**Values of effective electron mass and formation energy in crystals of three elements**

We computed the effective electron mass and formation energy of 10 crystals of three elements at the LDA level in VASP 6.6.1, and the table gathers the values.

| crystal | electron mass (mₑ) | formation energy (eV/atom) |
|---|---|---|
| K2Pb2Se5 (C2/c) | 0.173 | −0.622 |
| Sn4Se3S5 (R3m) | 0.313 | −0.433 |
| AlAgO2 (R-3m) | 0.320 | −2.327 |
| LaAlO3 (cubic perovskite) | 0.516 | −3.783 |
| KHF2 (I4/mcm) | 0.551 | −2.528 |
| Si9Ge3N16 (P1) | 0.574 | −1.192 |
| LaYO3 (R-3c) | 0.652 | −3.814 |
| BaSr2O3 (Cmcm) | 0.679 | −2.985 |
| CaHf2O5 (Cmcm) | 2.010 | −3.834 |
| Sr3W2O9 (R-3c) | 3.106 | −3.004 |

The effective electron mass is largest for Sr3W2O9 (3.106 mₑ) and smallest for K2Pb2Se5 (0.173 mₑ). Crystals with a higher formation energy tend to have a smaller effective electron mass, though not necessarily without exceptions.

One exception is given by Si9Ge3N16 and LaAlO3: the formation energy is higher for Si9Ge3N16 (−1.192 eV/atom) than for LaAlO3 (−3.783 eV/atom), while the effective electron mass is larger for Si9Ge3N16 (0.574 mₑ) than for LaAlO3 (0.516 mₑ). Sr3W2O9 and LaYO3 form a further exception. At −3.004 eV/atom, Sr3W2O9 has a higher formation energy than LaYO3, which reaches −3.814 eV/atom. Its effective electron mass, however, is larger than that of LaYO3, with 3.106 mₑ against 0.652 mₑ. For BaSr2O3 and Sr3W2O9 the formation energy is nearly the same, −2.985 eV/atom and −3.004 eV/atom, whereas the effective electron mass differs clearly: 0.679 mₑ for BaSr2O3 and 3.106 mₑ for Sr3W2O9.